## Formation energy, longitudinal speed of sound and Debye temperature across crystals that contain titanium

We calculated the formation energy, longitudinal speed of sound and Debye temperature of 11 crystals that contain titanium with MACE-MPA-0, using MACE 0.3.16, and collected the results in the table below.

| crystal | formation energy (eV/atom) | longitudinal speed of sound (km/s) | elastic Debye temperature (K) |
|---|---|---|---|
| HfTi5C2N2 (C2) | −1.125 | 7.25 | 575.17 |
| Ti2Cr2CN3 (Cmmm) | −0.977 | 7.96 | 706.59 |
| ZrTiMo2N4 (P3m1) | −0.879 | 8.32 | 675.35 |
| Zr2TiNb2N5 (R-3m) | −1.432 | 7.72 | 581.96 |
| Ti2NbN3 (I4/mmm) | −1.508 | 8.39 | 708.60 |
| TiVSi4 (P2/c) | −0.513 | 8.41 | 705.00 |
| TiTaNbC3 (I4mm) | −0.729 | 8.14 | 712.94 |
| LuTiN2 (P4/mmm) | −1.727 | 6.99 | 610.94 |
| Ti2CoAuGe2 (Pmn2_1) | −0.469 | 5.21 | 353.78 |
| HfTiSe4 (Pc) | −1.030 | 3.39 | 226.92 |
| Hf4Ti4CN7 (Amm2) | −1.701 | 6.90 | 588.35 |

The Debye temperature mostly goes up with the longitudinal speed of sound. TiVSi4 and TiTaNbC3 go against this. TiVSi4 has the higher longitudinal speed of sound (8.41 km/s against 8.14 km/s), yet its Debye temperature is lower (705.00 K against 712.94 K). HfTi5C2N2 and Hf4Ti4CN7 break the pattern too. With 7.25 km/s, HfTi5C2N2 has the higher longitudinal speed of sound of the two, while Hf4Ti4CN7 has 6.90 km/s. Even so, HfTi5C2N2 has the lower Debye temperature: 575.17 K, compared with 588.35 K for Hf4Ti4CN7. By longitudinal speed of sound, TiVSi4 comes out on top with 8.41 km/s and HfTiSe4 at the bottom with 3.39 km/s. In the table, 3 crystals contain hafnium. Their mean longitudinal speed of sound is 5.85 km/s, compared with 7.64 km/s for the rest.

Whether every one of these crystals can actually be made is beyond what these calculations show. Some exist only on paper.